### Niobium vacancies and their maximum shift of a host atom, defect formation energy and outward shift of the neighbours

Listed below are 11 niobium vacancies together with their maximum shift of a host atom, defect formation energy and outward shift of the neighbours. These values were obtained from calculations with PET-OMAD-S performed in UPET.

| crystal | crystal structure | defect | max. shift of a host atom (Å) | defect formation energy (eV) | mean outward shift of neighbours (Å) |
|---|---|---|---|---|---|
| TiTaNbC3 | P3m1 | Nb vacancy, cell of 23 atoms | 0.06 | 5.8 | 0.022 |
| TiTaNb2C4 | P2/m | Nb vacancy (site 1 of 2), cell of 31 atoms | 0.06 | 5.4 | 0.017 |
| TiNbC2 | R-3m | Nb vacancy, cell of 27 atoms | 0.06 | 6.6 | 0.030 |
| NbSi2 | I4/mmm | Nb vacancy, cell of 26 atoms | 0.07 | 2.6 | 0.023 |
| Ta3Nb2C5 | C2/m | Nb vacancy, cell of 29 atoms | 0.09 | 4.2 | −0.001 |
| Ti4Nb3Al9 | P4/mmm | Nb vacancy (site 2 of 2), cell of 31 atoms | 0.09 | 1.7 | −0.033 |
| Ta2NbC3 | P-6m2 | Nb vacancy, cell of 35 atoms | 0.09 | 5.2 | 0.054 |
| Nb4GaSe8 | F-43m | Nb vacancy, cell of 25 atoms | 0.14 | 2.8 | −0.033 |
| TaNbMoSi6 | P2 | Nb vacancy, cell of 35 atoms | 0.15 | 3.6 | −0.088 |
| HfTaNbN3 | P2_1/m | Nb vacancy, cell of 23 atoms | 0.16 | 0.5 | 0.015 |
| Ba2CaNb4PbO12 | I4/mmm | Nb vacancy, cell of 39 atoms | 0.59 | 1.6 | 0.122 |

The defect formation energy and the maximum shift of a host atom tended to move in opposite directions: where the defect formation energy was higher, the maximum shift of a host atom was usually smaller. A comparison of the Nb vacancy in TaNbMoSi6 and the Nb vacancy in Ti4Nb3Al9 gave a contrary result: the Nb vacancy in TaNbMoSi6 had a higher defect formation energy (3.6 eV, against 1.7 eV for the Nb vacancy in Ti4Nb3Al9), but its maximum shift of a host atom was larger (0.15 Å, against 0.09 Å).